We report here the mean nearest-neighbour distance and formation energy of 10 crystals of four elements, as calculated at the PET-OMat-S level in UPET 0.3.1.

```
crystal              mean nearest-neighbour distance (Å)  formation energy (eV/atom)
Sc2Ga3InN6 (R3)                                    2.010                      -0.749
TiCrMo2B4 (Amm2)                                   2.047                      -0.633
Ti3Nb2MoN6 (P4/mmm)                                2.123                      -1.211
HfNb2CN2 (P-3m1)                                   2.210                      -1.135
Ta3Nb3CN5 (P4mm)                                   2.212                      -0.918
TaW2MoP4 (Amm2)                                    2.477                      -0.598
Al3CoPtIr (P4mm)                                   2.561                      -0.819
GaInAg2Te4 (Aem2)                                  2.726                      -0.265
Na2Al2SiAs (P4mm)                                  2.755                      -0.213
KNaLi2Se2 (P4mm)                                   2.813                      -1.185
```

Of the crystals considered, Na2Al2SiAs has the highest formation energy, at -0.213 eV/atom, whereas Ti3Nb2MoN6, at -1.211 eV/atom, has the lowest. For the crystals in the table, the formation energy and the mean nearest-neighbour distance appear to be unrelated. The mean formation energy is -1.088 eV/atom for the 3 crystals that contain niobium and -0.637 eV/atom for those that do not.